Here you find 11 crystals of space group P3m1 that contain sulfur with their volume per atom, Poisson's ratio, Young's modulus and transverse speed of sound, each calculated with PET-OMat-S in UPET.

```
crystal     volume per atom (Å³)  Poisson's ratio  Young's modulus (GPa)  transverse speed of sound (km/s)
AlAgS2                    18.710           0.4309                  31.48                              1.58
Hg6Te3Se2S                33.197           0.3363                  35.82                              1.35
Cd6Te3Se2S                32.377           0.3407                  37.90                              1.63
Mg6TeSe4S                 27.444           0.3422                  40.88                              2.20
Cd6TeSeS4                 28.337           0.3516                  42.12                              1.78
Cd3SeS2                   27.361           0.3482                  45.31                              1.86
Be3Cd3TeS5                21.265           0.3585                  48.56                              2.05
Zn6Te3Se2S                25.994           0.2921                  61.19                              2.14
Zn4TeSeS2                 23.314           0.2970                  67.27                              2.35
LiNiSeS                   15.623           0.2813                  79.10                              2.56
Zn2Be2SeS3                18.118           0.2769                  98.35                              3.22
```

You can see a tendency for the Young's modulus to be lower where the Poisson's ratio is higher. Be3Cd3TeS5 and Hg6Te3Se2S go against the tendency. The Poisson's ratio of Be3Cd3TeS5 is higher (0.3585, compared with 0.3363), and still its Young's modulus is higher: 48.56 GPa compared with 35.82 GPa. AlAgS2 has the highest Poisson's ratio in the table, 0.4309, and Zn2Be2SeS3 has the lowest, 0.2769.